**Overview of crystals that contain mercury with calculated volume per atom, elastic constant C13 and minimum optical phonon frequency**

The values in this table come from PET-OMAD-S calculations in UPET 0.3.1 and cover the volume per atom, elastic constant C13 and minimum optical phonon frequency of 14 crystals that contain mercury.

| crystal | volume per atom (Å³) | C13 (GPa) | min. optical phonon at Γ (cm⁻¹) |
|---|---|---|---|
| NaHgP (P6_3mc) | 25.1 | 7 | 23.23 |
| Ba2Hg (I4/mmm) | 42.5 | 9 | 62.40 |
| Cu2HgBr4 (I-42m) | 26.5 | 14 | 31.85 |
| CaHg2Sb2 (P-3m1) | 28.1 | 27 | 30.37 |
| MgHgSe2 (R3m) | 27.4 | 34 | 27.80 |
| HgPbSeS (P3m1) | 31.7 | 36 | 10.25 |
| Zn3HgTe2S2 (P3m1) | 24.8 | 36 | 19.68 |
| Mg3ZnHg2Se6 (P3m1) | 26.4 | 36 | 15.11 |
| LaHg2 (P6/mmm) | 25.1 | 39 | 44.37 |
| MgHgS2 (P3m1) | 23.9 | 41 | 41.44 |
| ZnHgSeS (P3m1) | 23.7 | 42 | 22.03 |
| CuAgHgSiSe4 (I-4) | 23.5 | 52 | 28.89 |
| VInHg2As4 (I-4) | 25.9 | 56 | 26.48 |
| Hg2Pt (P4/mmm) | 21.7 | 88 | 48.59 |

The elastic constant C13 ranges from 7 GPa for NaHgP to 88 GPa for Hg2Pt. Ranking the crystals by elastic constant C13 and by volume per atom gives broadly opposite orders, with a higher elastic constant C13 usually meaning a smaller volume per atom.

The tendency does not hold between HgPbSeS and NaHgP: the elastic constant C13 is 36 GPa for HgPbSeS and 7 GPa for NaHgP, but the volume per atom is 31.7 Å³ for HgPbSeS and 25.1 Å³ for NaHgP, so HgPbSeS has the larger volume per atom. Another exception involves VInHg2As4 and Zn3HgTe2S2. The elastic constant C13 of VInHg2As4 is higher than that of Zn3HgTe2S2, at 56 GPa versus 36 GPa, but its volume per atom of 25.9 Å³ is larger than the 24.8 Å³ of Zn3HgTe2S2.